This table covers 13 crystals that contain oxygen. For each, the formation energy, minimum direct gap and density were computed with PBEsol. The unnamed code was used.

| crystal | structure | formation energy (eV/atom) | minimum direct gap (eV) | density (g/cm³) |
|---|---|---|---|---|
| Ta2NbVO10 | Pmm2 | -2.6074 | 1.63 | 6.61 |
| Si3SnO8 | Immm | -2.4036 | 3.56 | 5.13 |
| BaCe2SnO6 | R3 | -2.8012 | 1.47 | 6.26 |
| ZnCdSi2O6 | R3 | -2.1554 | 3.17 | 5.61 |
| KAgSiO3 | C2/c | -1.8171 | 1.64 | 4.39 |
| TaNbIn2O8 | P2 | -2.3595 | 3.55 | 7.25 |
| PaBa2LaO6 | Fm-3m | -3.2645 | 3.41 | 6.79 |
| ZrTiPb2O6 | Fm-3m | -2.4287 | 2.43 | 8.26 |
| HgSO4 | Pmn2_1 | -1.1043 | 1.88 | 6.39 |
| Ca2SnO4 | P2_1/c | -2.4074 | 2.62 | 4.14 |
| La2ScInO6 | P2_1/c | -3.0912 | 4.24 | 6.57 |
| ZrTi2Pb3O9 | Pm | -2.4232 | 2.25 | 7.99 |
| CO2 | P6_322 | -0.7872 | 5.84 | 2.80 |

In this table, no clear relation is seen between minimum direct gap and density. It cannot be concluded from calculations of this kind that every crystal listed can be made. Some of them exist only on paper.